**Crystals that contain tin: effective electron mass and band gap**

Values for effective electron mass and band gap of 7 crystals that contain tin come from WC calculations run in SIESTA 5.4.2. Relaxation was done separately, with r2SCAN.

| crystal | structure | electron mass (mₑ) | band gap (eV) |
|---|---|---|---|
| CdSnO3 | R-3 | 0.156 | 0.990 |
| MgCdSn2O6 | R3 | 0.219 | 1.665 |
| MgSnO3 | R-3 | 0.281 | 2.693 |
| HfSn3O8 | C222 | 0.313 | 2.300 |
| La2Sn2O7 | Fd-3m | 0.319 | 2.771 |
| HfSi2SnO8 | Cm | 0.401 | 2.868 |
| Ca3HfSnO7 | I4mm | 0.426 | 2.947 |

Ca3HfSnO7 has the largest effective electron mass (0.426 mₑ), CdSnO3 the smallest (0.156 mₑ). The band gap and the effective electron mass tend to move together: larger band gap, larger effective electron mass. An exception: MgSnO3 has a larger band gap than HfSn3O8 (2.693 eV, 2.300 eV), and still its effective electron mass is smaller (0.281 mₑ, 0.313 mₑ). For the 3 entries that contain hafnium, the effective electron mass averages 0.380 mₑ. The remaining ones average 0.244 mₑ.